# Computed lattice parameter a, maximum zone-centre phonon frequency without LO shift and density of states near the Fermi level for crystals of the Cu3Au type

The table below has 13 crystals of the Cu3Au type in it. The columns are lattice parameter a, maximum zone-centre phonon frequency without LO shift and density of states near the Fermi level. None of it is measured. It all comes from PBE runs in VASP.

| crystal | a (Å) | max. phonon at Γ, no LO shift (cm⁻¹) | DOS within 0.2 eV of the Fermi level (states/eV per atom) |
|---|---|---|---|
| La3Tl | 5.08 | 98.2 | 1.494 |
| La3In | 5.08 | 99.8 | 1.465 |
| La3Al | 4.98 | 140.7 | 1.364 |
| La3Ga | 4.95 | 99.9 | 1.350 |
| InAg3 | 4.24 | 139.7 | 0.308 |
| LaPd3 | 4.23 | 146.9 | 0.247 |
| CdAu3 | 4.20 | 133.1 | 0.319 |
| NbMo3 | 4.05 | 240.7 | 1.586 |
| AuPt3 | 4.01 | 173.3 | 1.097 |
| LiPd3 | 3.88 | 340.0 | 0.986 |
| Rh3Ge | 3.85 | 222.4 | 1.228 |
| VZn3 | 3.83 | 258.4 | 0.510 |
| Cu3Si | 3.64 | 261.2 | 0.298 |

For the maximum zone-centre phonon frequency without LO shift, the two ends are LiPd3 at 340.0 cm⁻¹ and La3Tl at 98.2 cm⁻¹. The lattice parameter a and the maximum zone-centre phonon frequency without LO shift mostly pull in opposite directions. The crystals with the larger lattice parameter a tend to have the lower maximum zone-centre phonon frequency without LO shift. The trend isn't perfect. Compare La3Al with CdAu3. Lattice parameter a: 4.98 Å and 4.20 Å. Maximum zone-centre phonon frequency without LO shift: 140.7 cm⁻¹ and 133.1 cm⁻¹. So La3Al has the larger lattice parameter a, but its maximum zone-centre phonon frequency without LO shift is higher.